**Electron affinity, surface energy and band gap of films that contain arsenic**

The following table covers 11 films that contain arsenic and gives their electron affinity, surface energy and band gap as calculated with PBEsol in GPAW.

```
crystal            crystal structure    film  electron affinity (eV)  surface energy (J/m²)  band gap (eV)
AlBAs2(11-20)                    R3m   9.2 Å                    4.59                   0.65            0.3
In3As2N(100)                    Imm2   6.0 Å                    4.39                   0.66            0.6
Ga3Sb2As(100)                  I-4m2  10.6 Å                    4.14                   0.59            0.4
Al2Ga3Sb3As2(010)                 Cm   8.4 Å                    4.12                   0.62            0.8
GaB2As3(110)                  Cmc2_1  10.7 Å                    4.07                   0.93            0.8
In3As2P(100)                    Imm2   8.5 Å                    4.03                   0.58            1.0
Ga3AsP2(110)                  Cmc2_1  11.4 Å                    3.88                   0.75            1.3
Al3SbAs2(11-20)                 P3m1   4.1 Å                    3.79                   0.58            1.7
AlGa2SbAs2(11-20)               P3m1   4.1 Å                    3.75                   0.53            1.5
Al2BiAs(11-20)                  P3m1   4.2 Å                    3.69                   0.44            1.5
BaGa2As2(010)                 P2_1/c  14.8 Å                    2.69                   0.83            0.9
```

AlBAs2(11-20) has the largest electron affinity in the table, at 4.59 eV, and BaGa2As2(010) the smallest, at 2.69 eV. In general, where the electron affinity is larger, the band gap is smaller. The trend fails for Al3SbAs2(11-20) against BaGa2As2(010): Al3SbAs2(11-20) leads in electron affinity (3.79 eV against 2.69 eV), but its band gap is larger (1.7 eV against 0.9 eV).